# Formation energy and mean nearest-neighbour distance of crystals of space group Pnma that contain tellurium

The table below covers 6 crystals of space group Pnma that contain tellurium and gives the formation energy and mean nearest-neighbour distance of each. PET-OMat-S calculations in UPET supply every value.

<table>
<tr><th>crystal</th><th>formation energy (eV/atom)</th><th>mean nearest-neighbour distance (Å)</th></tr>
<tr><td>AgTe</td><td>-0.065</td><td>2.8339</td></tr>
<tr><td>GeTe</td><td>-0.088</td><td>2.8324</td></tr>
<tr><td>ZrTe</td><td>-0.886</td><td>2.8881</td></tr>
<tr><td>NaLiTe</td><td>-1.012</td><td>2.9362</td></tr>
<tr><td>KNaTe</td><td>-1.017</td><td>3.2955</td></tr>
<tr><td>BaHfTe3</td><td>-1.151</td><td>3.0021</td></tr>
</table>

As a rule, though not without exceptions, the mean nearest-neighbour distance is smaller where the formation energy is higher. Compare AgTe with GeTe: AgTe has a higher formation energy (-0.065 eV/atom against -0.088 eV/atom), and still its mean nearest-neighbour distance is larger (2.8339 Å against 2.8324 Å). The formation energy ranges from -1.151 eV/atom for BaHfTe3 to -0.065 eV/atom for AgTe.